# Formation energies of crystals that contain tellurium

Below you'll find the formation energies of 15 crystals that contain tellurium. Everything was calculated in GPAW at the PBE+D3(BJ) level. The mean atomic mass is fixed by the formula alone and isn't an output of the calculations.

| crystal | formation energy (eV/atom) | mean atomic mass (u) |
|---|---|---|
| Fe4Te3S (I4mm) | -0.1540 | 79.8 |
| W4Te7Se (Pm) | -0.1236 | 142.3 |
| Ga8Te4Se3S (P3m1) | -0.4247 | 83.6 |
| Hf3V2Te10 (P-3m1) | -0.5929 | 127.6 |
| ScSb3Te5Se (Cm) | -0.3767 | 112.7 |
| Bi4TeS5 (C2/m) | -0.3885 | 112.4 |
| VInTe4 (P2/m) | -0.1693 | 112.7 |
| Be4TeS7 (F-43m) | -0.4999 | 32.3 |
| In4Te3S3 (P2/m) | -0.3971 | 93.8 |
| Bi4AsTe4Cl (C2/m) | -0.2523 | 145.7 |
| Hf4Te3Se4S (P3m1) | -1.1764 | 120.4 |
| WMoTe2SeS (Pmn2_1) | -0.4732 | 107.7 |
| TiMoTe2Se2 (Pm) | -0.5666 | 92.8 |
| Ga8Te2Se5S (P3m1) | -0.4961 | 77.5 |
| CeTe3 (Cmcm) | -0.9856 | 130.7 |

The range of formation energy runs from -1.1764 eV/atom for Hf4Te3Se4S up to -0.1236 eV/atom for W4Te7Se. There's no obvious trend connecting formation energy with mean atomic mass in these data.